**Calculated mean nearest-neighbour distance, density and formation energy of crystals that contain rhenium**

The table lists mean nearest-neighbour distance, density and formation energy for 15 crystals that contain rhenium, calculated with PBEsol in VASP 6.6.1.

| crystal | structure | mean nearest-neighbour distance (Å) | density (g/cm³) | formation energy (eV/atom) |
|---|---|---|---|---|
| ReWMoO9 | P3m1 | 1.879 | 6.21 | -1.946 |
| CrReW2O12 | Imm2 | 1.785 | 6.16 | -1.864 |
| Re2MoO9 | P-3m1 | 1.878 | 6.31 | -1.778 |
| Li2IrReO6 | R3 | 1.920 | 8.23 | -1.569 |
| CuReO4 | Fd-3m | 1.794 | 6.60 | -1.228 |
| MgReS4 | P2/m | 2.321 | 5.40 | -0.545 |
| FeReS4 | P2/m | 2.237 | 7.13 | -0.526 |
| ReSi | P2_13 | 2.398 | 13.16 | -0.352 |
| Al2Re | CdI2 type | 2.632 | 9.31 | -0.123 |
| EuReBiSb | I4/mmm | 2.940 | 11.55 | -0.077 |
| FeNi5PdRe | P4/mmm | 2.506 | 11.51 | 0.031 |
| AlFeRe2 | Pmmm | 2.509 | 14.16 | 0.044 |
| ReMo2 | Fmmm | 2.690 | 13.87 | 0.073 |
| GaRe3 | Cmcm | 2.615 | 17.78 | 0.079 |
| ZnRe2 | I4/mmm | 2.607 | 17.15 | 0.117 |

- Where the formation energy is higher, the density is usually higher too.
- Compared with Re2MoO9, MgReS4 has a higher formation energy (-0.545 eV/atom, -1.778 eV/atom) and still a lower density (5.40 g/cm³, 6.31 g/cm³).
- Values of formation energy run from -1.946 eV/atom (ReWMoO9) up to 0.117 eV/atom (ZnRe2).
- Mean formation energy: -1.677 eV/atom for the 5 crystals that contain oxygen, -0.128 eV/atom for the others.